## Density, formation energy and mean nearest-neighbour distance calculated for crystals that contain cobalt

The following table reports calculated density, formation energy and mean nearest-neighbour distance for 12 crystals that contain cobalt, obtained with SevenNet-l3i5 in SevenNet.

```
crystal      structure  density (g/cm³)  formation energy (eV/atom)  mean nearest-neighbour distance (Å)
CoNi3Si2Ge2         Pm             7.10                     -0.4112                                2.327
Fe3Co2          P4/mmm             8.11                     -0.0772                                2.471
MnAl4Co2Ni        Cmmm             5.82                     -0.5784                                2.475
CoSi         NiAs type             5.72                     -0.3363                                2.334
CoAuSi2         Pmn2_1             8.78                     -0.0983                                2.307
TiCoRuSi6         Imm2             4.76                     -0.4264                                2.381
Co2NiSi6        I4/mmm             4.93                     -0.4720                                2.311
CoIrW             Imma            17.46                     -0.0906                                2.541
CoNiPd2Si4          Pm             6.76                     -0.5046                                2.340
CoNiAu2Sn4        C2/m            10.16                     -0.1864                                2.641
Co2NiSn         P4/mmm             9.38                     -0.0197                                2.627
Al5Co2        P6_3/mmc             4.34                     -0.4948                                2.385
```

Of all entries, the formation energy is highest for Co2NiSn, at -0.0197 eV/atom, and lowest for MnAl4Co2Ni, at -0.5784 eV/atom. A higher density is, for most of the crystals, accompanied by a higher formation energy.

For MnAl4Co2Ni and TiCoRuSi6 the trend is reversed: MnAl4Co2Ni has the higher density of the two (5.82 g/cm³ against 4.76 g/cm³), while its formation energy is lower (-0.5784 eV/atom against -0.4264 eV/atom). A comparison of MnAl4Co2Ni and CoSi reveals a clear difference in formation energy (-0.5784 eV/atom and -0.3363 eV/atom) despite nearly equal values of the density (5.82 g/cm³ and 5.72 g/cm³).